Crystals of space group P4/mmm that contain aluminium, formation energy, density and lattice parameter a

Calculated values, BEEF-vdW in VASP: formation energy, density and lattice parameter a for 10 crystals of space group P4/mmm that contain aluminium, one row per crystal.

| crystal | formation energy (eV/atom) | density (g/cm³) | a (Å) |
|---|---|---|---|
| Al4CuIr | -0.41 | 5.982 | 4.1617 |
| AlNi5As | -0.36 | 7.551 | 3.6741 |
| AlGaIr2 | -0.66 | 14.186 | 3.0329 |
| NbAl5Rh4 | -0.93 | 7.448 | 2.9867 |
| NbAl5Ni4 | -0.61 | 5.876 | 2.8895 |
| AlGaCo2 | -0.43 | 7.529 | 2.8748 |
| NbAl5Co4 | -0.55 | 6.085 | 2.8610 |
| NbAl | -0.30 | 5.904 | 2.8354 |
| TiNbAl2 | -0.37 | 4.902 | 2.8324 |
| TiAl | -0.42 | 3.845 | 2.8207 |

The lattice parameter a of Al4CuIr, 4.1617 Å, is the largest lattice parameter a here, while that of TiAl, 2.8207 Å, is the smallest lattice parameter a. The density and the lattice parameter a tend to rise together in this table, although a few rows break the pattern. One exception is AlGaCo2: its density is higher than that of Al4CuIr (7.529 g/cm³ against 5.982 g/cm³), yet its lattice parameter a is smaller (2.8748 Å against 4.1617 Å). The 5 crystals that contain niobium have a mean lattice parameter a of 2.8810 Å, the others one of 3.3128 Å. AlNi5As and AlGaCo2 have nearly the same density (7.551 g/cm³ and 7.529 g/cm³), but clearly different lattice parameters a (3.6741 Å and 2.8748 Å).